Computed values of maximum shift of a host atom and outward shift of the neighbours: point defects in crystals that contain arsenic

Values of maximum shift of a host atom and outward shift of the neighbours are given for 8 point defects in crystals that contain arsenic. All were calculated with GFN1-xTB in tblite.

| crystal | crystal structure | defect | max. shift of a host atom (Å) | mean outward shift of neighbours (Å) |
|---|---|---|---|---|
| Al2GaAs3 | Cm | As vacancy (site 3 of 6), cell of 35 atoms | 0.742 | -0.310 |
| GaAlAs2 | Cm | As vacancy (site 1 of 8), cell of 31 atoms | 0.746 | -0.280 |
| Ga3In3AsP5 | P3m1 | In vacancy (next to 4 P), cell of 35 atoms | 0.248 | -0.245 |
| AlGa2As3 | Imm2 | Al-on-Ga antisite, cell of 30 atoms | 0.070 | -0.068 |
| Al2AsP | R3m | As-on-P antisite, cell of 28 atoms | 0.055 | 0.054 |
| Ga3AlAs4 | P3m1 | Ga-on-Al antisite, cell of 32 atoms | 0.077 | 0.061 |
| Al5GaAs3P3 | P3m1 | Ga-on-Al antisite (site 3 of 5), cell of 48 atoms | 0.062 | 0.062 |
| Al3Ga5As8 | P3m1 | Ga-on-Al antisite (site 3 of 3), cell of 48 atoms | 0.072 | 0.067 |

Where the maximum shift of a host atom is larger, the outward shift of the neighbours is mostly smaller. An exception is the Ga-on-Al antisite in Al3Ga5As8: its maximum shift of a host atom is larger than that of the As-on-P antisite in Al2AsP (0.072 Å against 0.055 Å), but its outward shift of the neighbours is larger (0.067 Å against 0.054 Å). The As-on-P antisite in Al2AsP has the smallest maximum shift of a host atom in the table, at 0.055 Å. The largest maximum shift of a host atom, 0.746 Å, is found for the As vacancy in GaAlAs2.